### Computed change in volume per atom and distance to the site's neighbours across point defects in crystals that contain lanthanum

For 16 point defects in crystals that contain lanthanum, we calculated the change in volume per atom and distance to the site's neighbours with MACE-MPA-0+D3(BJ) as implemented in MACE.

```json
[
  {"crystal": "LaBr3", "crystal structure": "P6_3/m", "defect": "Se-doped, cell of 24 atoms", "change in volume (%)": 0.28, "mean distance to neighbours (Å)": 3.442},
  {"crystal": "La3Au3Bi4", "crystal structure": "I-43d", "defect": "Cd-doped, cell of 40 atoms", "change in volume (%)": 0.46, "mean distance to neighbours (Å)": 3.084},
  {"crystal": "Cs2NaLaCl6", "crystal structure": "Fm-3m", "defect": "Te-doped, cell of 30 atoms", "change in volume (%)": 3.54, "mean distance to neighbours (Å)": 3.038},
  {"crystal": "La3FeO6", "crystal structure": "R3", "defect": "P-doped, cell of 30 atoms", "change in volume (%)": 5.28, "mean distance to neighbours (Å)": 2.880},
  {"crystal": "LaCuBi2Se5", "crystal structure": "P3m1", "defect": "Cl-doped, cell of 36 atoms", "change in volume (%)": -0.12, "mean distance to neighbours (Å)": 2.855},
  {"crystal": "La2O3", "crystal structure": "P-3m1", "defect": "As-doped, cell of 30 atoms", "change in volume (%)": 6.02, "mean distance to neighbours (Å)": 2.806},
  {"crystal": "KLaO2", "crystal structure": "R-3m", "defect": "Ba-doped, cell of 28 atoms", "change in volume (%)": 1.83, "mean distance to neighbours (Å)": 2.671},
  {"crystal": "Ba2LaNbO6", "crystal structure": "C2/m", "defect": "S-doped, cell of 40 atoms", "change in volume (%)": 2.53, "mean distance to neighbours (Å)": 2.450},
  {"crystal": "LaYTa2O8", "crystal structure": "P2", "defect": "Cl-doped, cell of 24 atoms", "change in volume (%)": 3.29, "mean distance to neighbours (Å)": 2.367},
  {"crystal": "KLaTi2O6", "crystal structure": "P4/mmm", "defect": "8.33% Cl", "change in volume (%)": 5.28, "mean distance to neighbours (Å)": 2.356},
  {"crystal": "La3YO6", "crystal structure": "Cm", "defect": "8.33% N", "change in volume (%)": 1.28, "mean distance to neighbours (Å)": 2.327},
  {"crystal": "La2Lu2Y2O9", "crystal structure": "P3m1", "defect": "N-doped, cell of 45 atoms", "change in volume (%)": 0.30, "mean distance to neighbours (Å)": 2.247},
  {"crystal": "LaY2AlO6", "crystal structure": "R3", "defect": "8.33% N", "change in volume (%)": 0.89, "mean distance to neighbours (Å)": 2.237},
  {"crystal": "LaYAl2O6", "crystal structure": "R32", "defect": "Cd-doped, cell of 40 atoms", "change in volume (%)": 4.86, "mean distance to neighbours (Å)": 2.173},
  {"crystal": "LaLuO3", "crystal structure": "P3m1", "defect": "16.7% Hf", "change in volume (%)": -0.14, "mean distance to neighbours (Å)": 2.154},
  {"crystal": "RbLaTiO4", "crystal structure": "I4mm", "defect": "N-doped, cell of 35 atoms", "change in volume (%)": 0.73, "mean distance to neighbours (Å)": 1.763}
]
```

As-doped La2O3 shows the largest change in volume per atom, 6.02 %. At the other end, LaLuO3 with 16.7% Hf has the smallest change in volume per atom, -0.14 %. The data give no clear sign that the change in volume per atom depends on the distance to the site's neighbours. KLaTi2O6 with 8.33% Cl and La3YO6 with 8.33% N match closely in distance to the site's neighbours (2.356 Å, 2.327 Å) but not in change in volume per atom (5.28 %, 1.28 %).